## Crystals that contain mercury and their Debye temperature, longitudinal speed of sound and Poisson's ratio

This table covers 14 crystals that contain mercury. Their Debye temperature, longitudinal speed of sound and Poisson's ratio were calculated with PET-OMat-S using UPET.

| crystal | elastic Debye temperature (K) | longitudinal speed of sound (km/s) | Poisson's ratio |
|---|---|---|---|
| Zn2CdHgS4 (P1) | 251 | 4.198 | 0.3223 |
| GaCuHg2S4 (I-4) | 235 | 3.904 | 0.3236 |
| Mg2Hg2SeS3 (P3m1) | 208 | 3.794 | 0.3469 |
| CuAgHgGeSe4 (Aem2) | 182 | 3.381 | 0.3530 |
| Zn4HgTe5 (I-4) | 191 | 3.352 | 0.2962 |
| Cd2HgSe2S (P3m1) | 177 | 3.351 | 0.3466 |
| Cd3Hg2Se3S2 (R3m) | 175 | 3.316 | 0.3488 |
| CdHgSeS (Ima2) | 174 | 3.294 | 0.3500 |
| Hg5SeS4 (Cm) | 166 | 3.091 | 0.3445 |
| Cd5HgTe4Se2 (P3m1) | 157 | 3.071 | 0.3362 |
| ZnHg2Te3 (Imm2) | 156 | 2.859 | 0.3021 |
| Hg2As3I (C2/c) | 142 | 2.521 | 0.3183 |
| MgTaHg6 (P-6m2) | 129 | 2.512 | 0.3896 |
| BaHg (CsCl type) | 135 | 2.390 | 0.2588 |

- The longitudinal speed of sound ranges from 2.390 km/s for BaHg to 4.198 km/s for Zn2CdHgS4.
- Crystals with a higher Debye temperature tend to have a higher longitudinal speed of sound as well.
- Zn4HgTe5 runs against this tendency: its Debye temperature of 191 K is higher than that of CuAgHgGeSe4 (182 K), yet its longitudinal speed of sound, 3.352 km/s, is lower than the 3.381 km/s of CuAgHgGeSe4.
- Among the 7 crystals that contain sulfur, the longitudinal speed of sound averages 3.564 km/s. The remaining crystals average 2.869 km/s.